# Crystals of space group Imm2 and their density and mean nearest-neighbour distance

The table lists the density and mean nearest-neighbour distance of 12 crystals of space group Imm2, as calculated with MACE-MPA-0 in MACE 0.3.16. The mean atomic mass listed in the table is obtained from the formula alone.

```
crystal     density (g/cm³)  mean atomic mass (u)  mean nearest-neighbour distance (Å)
NaInCuS3              4.034                  49.6                                2.416
CdSn2TeSe2            6.258                 105.9                                2.944
Ga2S3                 3.405                  47.1                                2.276
Zn2BeTeS2             4.372                  55.2                                2.325
Ta2AsP               11.765                 116.9                                2.544
Ta3CN2               13.963                  97.1                                2.076
Zn7Se6S               4.922                  68.8                                2.451
KLaBi                 5.742                 129.0                                3.388
HfSi4C5               5.077                  35.1                                1.924
Si3Ge2                3.553                  45.9                                2.389
ZrTiMoN3              7.155                  46.2                                2.142
TiGe3O8               4.778                  32.8                                1.819
```

Among the crystals listed, KLaBi has the largest mean nearest-neighbour distance, at 3.388 Å, and TiGe3O8 the smallest, at 1.819 Å. As a rule, crystals whose mean atomic mass is higher also have a larger mean nearest-neighbour distance. An exception is formed by Ta3CN2 and Si3Ge2: Ta3CN2 has the higher mean atomic mass (97.1 u against 45.9 u), yet its mean nearest-neighbour distance is smaller (2.076 Å against 2.389 Å).